GPAW 26.7.0 was used with PBEsol for all entries. The table holds density of states near the Fermi level and change in volume per atom. It covers 16 point defects in crystals that contain germanium.

```
crystal      crystal structure                                           defect  DOS within 0.4 eV of the Fermi level (states/eV per atom)  change in volume (%)
Pt3Ge2                    Cmcm                                         12.5% Bi                                                       0.37                 3.095
Si4GeC3                  P-43m                                          16.7% H                                                       0.13                 1.657
Si2GeC                  Pmn2_1                                            25% P                                                       0.12                 8.570
Si3Ge3Sn2C2                R3m                       Sb-doped, cell of 30 atoms                                                       0.21                 0.614
Ge3Sn2C                   P3m1                        B-doped, cell of 24 atoms                                                       0.13                 0.065
HfTiSi2Ge2                F222                                         16.7% Sc                                                       0.37                 1.027
SiGe5C2                    R3m                       Al-doped, cell of 32 atoms                                                       0.16                 0.015
Ge7Sn                     Amm2                                         14.3% As                                                       0.26                 2.649
Ge3C                      P3m1                       Ga-doped, cell of 36 atoms                                                       0.21                -0.550
FeGe                    P6/mmm                                         11.1% Si                                                       0.80                -0.836
W4Si5Ge3                  Amm2                                         8.33% Mo                                                       0.18                -0.037
Si7Ge3Sn2                 P3m1                                          4.76% P                                                       0.17                -0.280
Ge5Sn                     Imm2  10% As, +1.6% biaxial strain in the (100) plane                                                       0.25                 0.615
Si7Ge                       R3                       Al-doped, cell of 32 atoms                                                       0.15                 0.154
Si2Ge3Sn                  P3m1                        V-doped, cell of 24 atoms                                                       0.20                -2.193
Ti4Si3Ge                  Pmmm                                           25% Nb                                                       0.60                 2.169
```

Si2GeC with 25% P has the largest change in volume per atom in the table, at 8.570 %. V-doped Si2Ge3Sn has the smallest, at -2.193 %. In this set, the change in volume per atom does not follow the density of states near the Fermi level in any clear way.